**Table of mean nearest-neighbour distance, electron affinity and band gap for films that contain aluminium**

The values in the table are computed ones: the mean nearest-neighbour distance, electron affinity and band gap of 12 films that contain aluminium, from PBEsol runs in the unnamed plane-wave code.

\begin{tabular}{lrrrrr}
\hline
crystal & crystal structure & film & mean nearest-neighbour distance (Å) & electron affinity (eV) & band gap (eV) \\
\hline
AlGaInSb3(100) & Imm2 & 11.1 Å & 2.679 & 4.14 & 0.445 \\
Al2Ga2InSb5(11-20) & R3m & 8.8 Å & 2.663 & 4.06 & 0.630 \\
Al3InSb3As(11-20) & R3m & 13.0 Å & 2.580 & 4.39 & 0.354 \\
Al2SbP(11-20) & P3m1 & 10.2 Å & 2.419 & 4.06 & 0.912 \\
Zn7Al7P5S7N2(11-20) & – & 13 Å, N at the surface & 2.185 & 3.72 & 1.688 \\
Al3P2N(110) & – & 12 Å, N at the surface & 2.139 & 4.28 & 0.548 \\
ScAlN2(110) & P4/mmm & 8.6 Å & 2.063 & 2.39 & 1.276 \\
AlGaAsN(11-20) & P3m1 & 7.0 Å & 2.011 & 3.99 & 0.921 \\
AlGa3In2N6(10-10) & P31m & 14.8 Å & 1.936 & 4.24 & 1.236 \\
ScAl2InN4(11-20) & P3m1 & 5.0 Å & 1.915 & 3.57 & 1.211 \\
Al4PN3(11-20) & P3m1 & 4.9 Å & 1.896 & 3.72 & 1.390 \\
AlN(10-10) & wurtzite & 8.1 Å & 1.823 & 3.12 & 2.587 \\
\hline
\end{tabular}

Sorted from the largest band gap to the smallest band gap, the list starts with AlN(10-10) at 2.587 eV and ends with Al3InSb3As(11-20) at 0.354 eV. There is a tendency in the table: a larger electron affinity mostly comes with a smaller band gap. Compare AlGa3In2N6(10-10) with Al2Ga2InSb5(11-20). Although AlGa3In2N6(10-10) has a larger electron affinity (4.24 eV versus 4.06 eV), its band gap is larger (1.236 eV versus 0.630 eV). If we split the table into the 4 crystals that contain antimony and the rest, the mean band gap comes out at 0.585 eV and 1.357 eV respectively.